### Crystals that contain magnesium compared by volume per atom and Poisson's ratio

Listed are 17 crystals that contain magnesium together with their volume per atom and Poisson's ratio. The values were calculated in UPET with PET-OMat-S.

```
crystal	structure	volume per atom (Å³)	Poisson's ratio
MgSnTe2	R-3m	29.918	0.2670
MgZnCd2Se4	Amm2	27.492	0.3261
Mg5TeSe3S	Imm2	27.510	0.3444
Mg2ZnTe2S	P3m1	29.279	0.3470
Mg2Cd2TeSe3	C2	29.982	0.3392
Mg3AlSi8	R-3m	19.133	0.2536
NaMgVO4	Cmcm	12.442	0.2839
NaMgAs	P4/nmm	23.423	0.2527
MgPb4SeS4	Cm	25.851	0.2706
MgPbS2	P4/mmm	23.164	0.2544
MgCo4NiO8	F-43m	9.618	0.3620
Y2MgC2	P-6m2	18.463	0.3764
LiMgPdSn	P4_222	17.629	0.3012
LiMg	CsCl type	20.050	0.2367
MgCu2SiS4	Pmn2_1	18.973	0.3237
MgAl2O4	spinel	9.744	0.2614
Mg2TiMnPt2O8	C2/m	12.567	0.3494
```

Within this table, the volume per atom and the Poisson's ratio show no clear relation to each other. Although the volume per atom of MgSnTe2 (29.918 Å³) is close to that of Mg2Cd2TeSe3 (29.982 Å³), their Poisson's ratio values, 0.2670 and 0.3392, are distinctly different.